For 14 crystals that contain caesium, the table lists volume per atom, band gap and formation energy. These are calculated values, obtained with PBEsol in VASP 6.6.1. The mean atomic mass isn't a calculated result, of course: it follows directly from the formula.

```
crystal       structure  mean atomic mass (u)  volume per atom (Å³)  band gap (eV)  formation energy (eV/atom)
CsAsF6              R-3                 40.23                  17.1          5.362                       -2.48
CsLiCl2          P4/nmm                 52.69                  27.4          5.167                       -1.95
CsRbAl2As2O7       Imm2                 41.09                  18.2          3.640                       -2.18
Cs2CdCl4         I4/mmm                 74.29                  32.8          3.139                       -1.69
CsNaMnH6          F-43m                 24.10                  15.8          2.238                       -0.03
Cs4SnTeS3          Imm2                 97.13                  40.1          1.811                       -0.95
Cs2NaFeF6         Fm-3m                 45.86                  16.4          1.534                       -2.62
CsGeI2Cl           Pmm2                 98.96                  37.6          0.671                       -1.14
CsLiSnN2          P-4m2                 57.31                  19.0          0.544                       -0.10
Cs2SnI4Cl2       I4/mmm                107.00                  39.8          0.361                       -1.26
CsLaSi4          C222_1                 64.03                  23.8          0.000                       -0.17
Cs8BrN2Cl         F-43m                100.55                  63.9          0.000                       -0.20
CsBaNa4           P-6m2                 60.37                  47.5          0.000                        0.02
CsCu4S3          P4/mmm                 60.41                  18.1          0.000                       -0.46
```

The table suggests that the volume per atom tends to be larger in crystals whose mean atomic mass is higher, at least as a rule. The trend breaks down for Cs2CdCl4 and CsBaNa4. Although Cs2CdCl4 has the higher mean atomic mass of the two (74.29 u and 60.37 u), its volume per atom is smaller than that of CsBaNa4 (32.8 Å³ and 47.5 Å³). Averaged over the 5 crystals that contain chlorine, the volume per atom is 40.3 Å³. For the others it is 24.0 Å³. Band gaps calculated with PBEsol are usually smaller than measured ones.